### Calculated density and volume per atom of crystals of two elements

In the table, 10 crystals of two elements are listed together with their density and volume per atom, obtained from revPBE+D4 calculations performed in VASP. Mean atomic masses were derived from the formulas and are not outputs of the calculations.

| crystal | density (g/cm³) | volume per atom (Å³) | mean atomic mass (u) |
|---|---|---|---|
| YSb (rock salt) | 6.05 | 28.9 | 105 |
| BeTe (zinc blende) | 5.22 | 21.7 | 68 |
| InPd (CsCl type) | 10.53 | 17.4 | 111 |
| WSi2 (I4/mmm) | 10.10 | 13.2 | 80 |
| BP (wurtzite) | 3.11 | 11.1 | 21 |
| BP (zinc blende) | 3.12 | 11.1 | 21 |
| FeO (rock salt) | 6.06 | 9.8 | 36 |
| CoO (rock salt) | 6.60 | 9.4 | 37 |
| NiO (rock salt) | 6.77 | 9.2 | 37 |
| BN (R3m) | 2.50 | 8.2 | 12 |

Of the crystals listed, YSb has the largest volume per atom, 28.9 Å³, and BN has the smallest volume per atom, 8.2 Å³. The volumes per atom roughly follow the mean atomic masses, with the larger volumes per atom found mostly among the crystals of higher mean atomic mass. Compare NiO and BP (wurtzite): the mean atomic mass is higher for NiO (37 u against 21 u), whereas the volume per atom of NiO is smaller (9.2 Å³ against 11.1 Å³). This does not follow the tendency. The mean volume per atom is 9.5 Å³ among the 3 crystals that contain oxygen and 15.9 Å³ among those that do not.